We ran SevenNet-l3i5 calculations in SevenNet for 12 point defects in crystals that contain platinum. The table shows the resulting substitution energy and distance to the site's neighbours.

```
crystal     crystal structure                                                            defect  substitution energy (eV)  mean distance to neighbours (Å)
PtIr7                    Cmmm                                        Co-doped, cell of 32 atoms                    -0.570                           2.7076
PtIrO4                   Cmmm                                         F-doped, cell of 24 atoms                    -0.425                           2.1094
TiPt3Si4                   Pm                                        Ga-doped, cell of 32 atoms                    -0.106                           2.6961
PtS                  P4_2/mmc  P-doped, −1% biaxial strain in the (001) plane, cell of 32 atoms                    -0.006                           2.2859
PtTe2                       –                                 Ta-doped, sheet, cell of 36 atoms                     0.060                           2.8384
FeCoPt2                P4/mmm                                        Cu-doped, cell of 32 atoms                     0.137                           2.7084
Al4CuPt                P4/mmm                                        Ag-doped, cell of 24 atoms                     0.276                           2.6870
PtGe                     Pnma                                        As-doped, cell of 32 atoms                     0.340                           2.6306
PtSn2Se2S4                  –                                  P-doped, sheet, cell of 27 atoms                     0.612                           2.4211
Li2PtSb                 F-43m                                        Pb-doped, cell of 32 atoms                     0.672                           2.8473
K2PtCl4                P4/mmm                                         S-doped, cell of 28 atoms                     1.695                           2.1577
HfPtSi                   Pnma                                        Ag-doped, cell of 24 atoms                     2.285                           2.5740
```

Across the table, the substitution energy ranges from -0.570 eV for Co-doped PtIr7 to 2.285 eV for Ag-doped HfPtSi. In this set, the substitution energy does not follow the distance to the site's neighbours in any clear way.